## Exercise: comparing volume per atom and minimum direct gap across crystals that contain oxygen

Let us work through a set of 15 crystals that contain oxygen. Their volume per atom and minimum direct gap were calculated with SIESTA at the AM05 level and are listed below. One column is different: the mean atomic mass is simply taken from the formula of each crystal.

| crystal | structure | volume per atom (Å³) | minimum direct gap (eV) | mean atomic mass (u) |
|---|---|---|---|---|
| MgO | P6_3/mmc | 11.40 | 3.2 | 20 |
| Mg2SiGeO6 | R3 | 9.37 | 3.4 | 25 |
| Mg3ZnO4 | R3m | 9.69 | 2.5 | 25 |
| SiGeO4 | Cmmm | 8.76 | 2.5 | 27 |
| ZrTi3O8 | P2 | 10.70 | 2.8 | 30 |
| ZrGeO4 | Cmmm | 11.32 | 1.1 | 38 |
| As2O3 | P-3m1 | 11.73 | 1.5 | 40 |
| TaBO4 | I4_1/amd | 8.85 | 3.5 | 43 |
| LaAlO3 | Imma | 10.87 | 3.7 | 43 |
| ZnSnO3 | I4/mcm | 11.95 | 0.6 | 46 |
| TaSbO5 | P2/m | 14.12 | 0.9 | 55 |
| TaNO | P2_1/c | 10.58 | 2.1 | 70 |
| SnPbO3 | I4/mcm | 13.81 | 1.8 | 75 |
| TaBiO4 | Cmmm | 14.34 | 1.9 | 76 |
| RbBiO2 | C2/c | 21.77 | 2.0 | 82 |

The volume per atom ranges from 8.76 Å³ for SiGeO4 up to 21.77 Å³ for RbBiO2. Comparing the columns, crystals with a higher mean atomic mass mostly have a larger volume per atom as well. A departure from this is found for TaBO4 and MgO. Although the mean atomic mass of TaBO4 is higher (43 u versus 20 u), its volume per atom is smaller (8.85 Å³ versus 11.40 Å³). Here is one more exception to the tendency. Compare TaNO (mean atomic mass: 70 u, volume per atom: 10.58 Å³) with As2O3 (mean atomic mass: 40 u, volume per atom: 11.73 Å³). Of the two, TaNO has the higher mean atomic mass, but its volume per atom is smaller.